### Crystals of space group C2 that contain chlorine and their lattice parameter a and band gap

Below you'll find lattice parameter a and band gap for 6 crystals of space group C2 that contain chlorine. These are calculated values. I used GPAW with PBEsol.

| crystal | a (Å) | band gap (eV) |
|---|---|---|
| Li6HS2Cl | 6.686 | 3.1 |
| BaLaBiCl8 | 8.584 | 3.1 |
| Na6HS2Cl | 7.669 | 2.6 |
| K6HS2Cl | 8.672 | 2.2 |
| CsRbPdBr3Cl3 | 10.011 | 0.5 |
| Cu6HS2Cl | 6.555 | 0.4 |

The series Li6HS2Cl 3.1 eV, Na6HS2Cl 2.6 eV, K6HS2Cl 2.2 eV changes just one element, down a group. The band gap drops each time. I see no clear link between band gap and lattice parameter a in this table.